**Density, Debye temperature and volume per atom across crystals of three elements**

Calculated density, Debye temperature and volume per atom for 14 crystals of three elements. Method: PET-OMAD-S+D3(BJ). Code: UPET. Not computed: mean atomic mass. It is fixed by the formula.

| crystal | mean atomic mass (u) | density (g/cm³) | elastic Debye temperature (K) | volume per atom (Å³) |
|---|---|---|---|---|
| Sb4Te3Se3 (C2/m) | 111 | 6.75 | 197.57 | 27.22 |
| Ga5SbAs4 (Cm) | 77 | 5.56 | 296.84 | 23.00 |
| Zn6Se5S (Cm) | 68 | 5.36 | 279.37 | 21.13 |
| AlIn3P4 (P-4m2) | 62 | 4.39 | 316.06 | 23.40 |
| LaOF (R-3m) | 58 | 6.00 | 490.81 | 16.03 |
| YInN2 (I4_1/amd) | 58 | 7.30 | 517.45 | 13.19 |
| Ga5In2P7 (R3m) | 57 | 4.49 | 351.48 | 20.98 |
| Mg5TeSe4 (I4/m) | 57 | 4.59 | 370.98 | 20.44 |
| Zn6SeS5 (P-4m2) | 53 | 4.56 | 330.84 | 19.15 |
| Al4As3P (P-43m) | 45 | 3.49 | 388.59 | 21.64 |
| Si7SnC8 (Pm) | 26 | 3.96 | 927.59 | 10.79 |
| ZrSi5C6 (P31m) | 25 | 3.83 | 836.92 | 10.97 |
| Si4GeC5 (R3m) | 25 | 3.89 | 991.18 | 10.46 |
| ZrSi7C8 (Pm) | 24 | 3.68 | 857.65 | 10.84 |

Where the volume per atom is larger, the Debye temperature is mostly lower. Al4As3P is an exception with respect to Zn6SeS5. Its volume per atom is larger (21.64 Å³ against 19.15 Å³), but its Debye temperature is higher (388.59 K against 330.84 K). AlIn3P4 also goes against the trend when compared with Zn6Se5S. Its volume per atom is larger (23.40 Å³ vs. 21.13 Å³). Yet its Debye temperature is higher (316.06 K vs. 279.37 K). The Debye temperature of Si4GeC5 is the highest here, 991.18 K. That of Sb4Te3Se3 is the lowest, 197.57 K.